# Computed bulk modulus and Young's modulus of crystals that contain gold

For 13 crystals that contain gold, the table gives bulk modulus and Young's modulus. The values come from AM05 calculations run in SIESTA. Only the mean atomic mass is not calculated. It is fixed by the formula.

| crystal | structure | bulk modulus (GPa) | Young's modulus (GPa) | mean atomic mass (u) |
|---|---|---|---|---|
| Cs3KAu4 | Im-3m | 11.83 | 20.2 | 153.2 |
| Rb2Au6P2IBr | P3m1 | 12.45 | 21.2 | 135.1 |
| CsK3Au4 | Im-3m | 14.90 | 22.0 | 129.8 |
| CsAu | CsCl type | 13.59 | 22.5 | 164.9 |
| RbAu3PBr | P3m1 | 17.12 | 26.1 | 131.2 |
| Cd2NiAuPb2 | F222 | 76.65 | 56.6 | 149.1 |
| LiAu | CsCl type | 72.62 | 59.2 | 102.0 |
| Ag3Au | Cu3Au type | 121.31 | 99.4 | 130.1 |
| YAu | CsCl type | 104.08 | 108.0 | 142.9 |
| LuAu | CsCl type | 114.61 | 124.2 | 186.0 |
| Fe3Au | Cu3Au type | 185.49 | 190.6 | 91.1 |
| Ni3Au | Cu3Au type | 206.11 | 204.8 | 93.3 |
| Co3Au | Cu3Au type | 199.43 | 243.9 | 93.4 |

On the whole, bulk modulus follows Young's modulus: where the Young's modulus is higher, the bulk modulus tends to be higher. Compare CsAu with CsK3Au4. CsAu has the higher Young's modulus, 22.5 GPa against 22.0 GPa, and still its bulk modulus of 13.59 GPa is lower than the 14.90 GPa of CsK3Au4. The mean Young's modulus is 21.6 GPa among the 3 crystals that contain caesium and 113.4 GPa among the others.